Here we have calculated the volume per atom and density for 9 crystals with the rock-salt structure, using PET-MAD-S 1.6+D3(BJ) as the method and UPET as the program, and collected the results in a table. The mean atomic mass in the table is not a result of the calculations. It follows directly from the chemical formula.

<table>
<tr><th>crystal</th><th>volume per atom (Å³)</th><th>density (g/cm³)</th><th>mean atomic mass (u)</th></tr>
<tr><td>KCl</td><td>30.274</td><td>2.045</td><td>37.27</td></tr>
<tr><td>KF</td><td>18.479</td><td>2.610</td><td>29.05</td></tr>
<tr><td>CaS</td><td>22.794</td><td>2.628</td><td>36.07</td></tr>
<tr><td>LiF</td><td>7.836</td><td>2.748</td><td>12.97</td></tr>
<tr><td>NaF</td><td>11.892</td><td>2.932</td><td>20.99</td></tr>
<tr><td>RbF</td><td>21.863</td><td>3.967</td><td>52.23</td></tr>
<tr><td>CsF</td><td>26.794</td><td>4.707</td><td>75.95</td></tr>
<tr><td>ZnS</td><td>15.910</td><td>5.085</td><td>48.72</td></tr>
<tr><td>BaTe</td><td>42.858</td><td>5.132</td><td>132.47</td></tr>
</table>

Reading down the column, we find that the volume per atom is largest for BaTe, at 42.858 Å³, and smallest for LiF, at 7.836 Å³. As a rule of thumb for this table, a higher mean atomic mass mostly comes with a larger volume per atom, even if not every pair of crystals follows it. An exception can be found in RbF and KCl. With 52.23 u, RbF has a higher mean atomic mass than KCl with 37.27 u, yet its volume per atom (21.863 Å³) is smaller than the volume per atom of KCl (30.274 Å³). Among the crystals listed, 5 contain fluorine. Their volume per atom averages 17.373 Å³, compared with 27.959 Å³ for the others. In LiF 7.836 Å³, NaF 11.892 Å³, KF 18.479 Å³, RbF 21.863 Å³, CsF 26.794 Å³, one element is exchanged for the next heavier member of its group, and each exchange raises the volume per atom.